### Point defects in crystals that contain titanium: outward shift of the neighbours, defect formation energy and maximum shift of a host atom

In the table, 7 point defects in crystals that contain titanium are given with their outward shift of the neighbours, defect formation energy and maximum shift of a host atom, which were obtained from PBE calculations in VASP 6.6.1.

| crystal | crystal structure | defect | mean outward shift of neighbours (Å) | defect formation energy (eV) | max. shift of a host atom (Å) |
|---|---|---|---|---|---|
| Ti2TaAl8Ru | Amm2 | Ta-on-Ti antisite (site 2 of 2), cell of 36 atoms | 0.01 | 0.586 | 0.016 |
| Zr2TiSnS8 | C2/m | Sn-on-S antisite (next to 1 Sn and 2 Zr), cell of 24 atoms | 0.06 | 0.803 | 0.559 |
| Zr2HfTiO8 | Cmm2 | Ti-on-Zr antisite (site 1 of 2), cell of 24 atoms | −0.08 | 1.370 | 0.192 |
| ZrTiN2 | R-3m | N vacancy, cell of 27 atoms | 0.09 | 2.708 | 0.124 |
| Hf3Ti2NbN6 | Amm2 | Hf vacancy (site 3 of 3), cell of 23 atoms | 0.07 | 3.352 | 0.122 |
| TiTaSiC3 | Imm2 | Ta vacancy, cell of 29 atoms | 0.15 | 3.989 | 0.175 |
| SrTiO3 | cubic perovskite | Sr-on-Ti antisite, cell of 40 atoms | 0.18 | 9.936 | 0.175 |

Crystals with a higher defect formation energy tend to have a larger outward shift of the neighbours as well. An exception is found for the Ti-on-Zr antisite in Zr2HfTiO8 and the Ta-on-Ti antisite in Ti2TaAl8Ru: the defect formation energy of the Ti-on-Zr antisite in Zr2HfTiO8 is higher (1.370 eV against 0.586 eV), yet its outward shift of the neighbours is smaller (−0.08 Å against 0.01 Å). The 3 crystals that contain zirconium have a mean outward shift of the neighbours of 0.02 Å, the others one of 0.10 Å.